### Calculated density of states near the Fermi level and volume per atom for crystals of two elements

This table collects 10 crystals of two elements. Their density of states near the Fermi level and volume per atom were calculated with SIESTA 5.4.2 at the LDA level.

| crystal | structure | DOS within 0.2 eV of the Fermi level (states/eV per atom) | volume per atom (Å³) |
|---|---|---|---|
| TaC | zinc blende | 0.365 | 13.48 |
| Ga2Ru | P4/mmm | 0.349 | 16.28 |
| Zr3O | P6_322 | 0.689 | 17.07 |
| NiPt3 | Cu3Au type | 1.599 | 13.67 |
| Al7Ni | I4/mmm | 0.318 | 14.55 |
| GeSn4 | R-3m | 0.060 | 31.94 |
| LiMg | CsCl type | 0.403 | 18.99 |
| CaLi2 | cubic Laves | 0.862 | 25.20 |
| LiAu | CsCl type | 0.244 | 13.82 |
| Ti2N | rutile | 0.470 | 11.81 |

At the upper end of the volume per atom range is GeSn4, with 31.94 Å³. At the lower end is Ti2N, with 11.81 Å³. If you compare volume per atom with density of states near the Fermi level row by row, no consistent trend shows up. For TaC and NiPt3 the volume per atom is almost the same (13.48 Å³ versus 13.67 Å³), yet the density of states near the Fermi level of TaC is 0.365 states/eV per atom and that of NiPt3 is 1.599 states/eV per atom. Measured volumes are usually a little larger than those from LDA, so measured densities are usually a little lower.